## Oxygen interstitials: gap between filled and empty levels, defect formation energy and maximum shift of a host atom

The table below lists the gap between filled and empty levels, defect formation energy and maximum shift of a host atom of 9 oxygen interstitials, all calculated with PBEsol in GPAW.

```
crystal  crystal structure                                                                      defect  gap between filled and empty levels (eV)  defect formation energy (eV)  max. shift of a host atom (Å)
ScAl3C3           P6_3/mmc                                            O interstitial, cell of 43 atoms                                       0.0                          0.67                          0.251
Ge7Sn                 P3m1                                            O interstitial, cell of 33 atoms                                       0.0                         -1.54                          0.414
Ge                P6_3/mmc  O interstitial, +1.5% biaxial strain in the (0001) plane, cell of 37 atoms                                       0.0                         -1.51                          0.419
Ge2N2O              Cmc2_1                                            O interstitial, cell of 31 atoms                                       2.2                          0.85                          0.540
ZrSiC2                 R3m                                            O interstitial, cell of 29 atoms                                       0.9                         -2.48                          0.553
SiGe5N8                I-4                                            O interstitial, cell of 29 atoms                                       1.8                          0.99                          0.604
SiGeO4                P2_1                                            O interstitial, cell of 25 atoms                                       3.3                          1.70                          0.693
Si3GeO8               Pmmm                                            O interstitial, cell of 37 atoms                                       3.7                          4.29                          0.702
S                   P3_121                                            O interstitial, cell of 25 atoms                                       1.9                         -1.09                          0.814
```

The O interstitial in S comes out with the largest maximum shift of a host atom in the table, 0.814 Å, whilst the O interstitial in ScAl3C3 has the smallest maximum shift of a host atom, 0.251 Å. On the whole, crystals with a larger gap between filled and empty levels also have a larger maximum shift of a host atom, although the pattern is not perfect. One exception concerns the O interstitial in Ge2N2O and the O interstitial in SiGe5N8. The gap between filled and empty levels is larger for the O interstitial in Ge2N2O (2.2 eV) than for the O interstitial in SiGe5N8 (1.8 eV), while the maximum shift of a host atom of the O interstitial in Ge2N2O, at 0.540 Å, is smaller than that of the O interstitial in SiGe5N8, at 0.604 Å. Taking the 4 crystals that contain silicon on their own gives a mean maximum shift of a host atom of 0.638 Å, while the rest of the table averages 0.488 Å. All defects considered here are neutral, and the energies refer to exchanging atoms with the pure elements.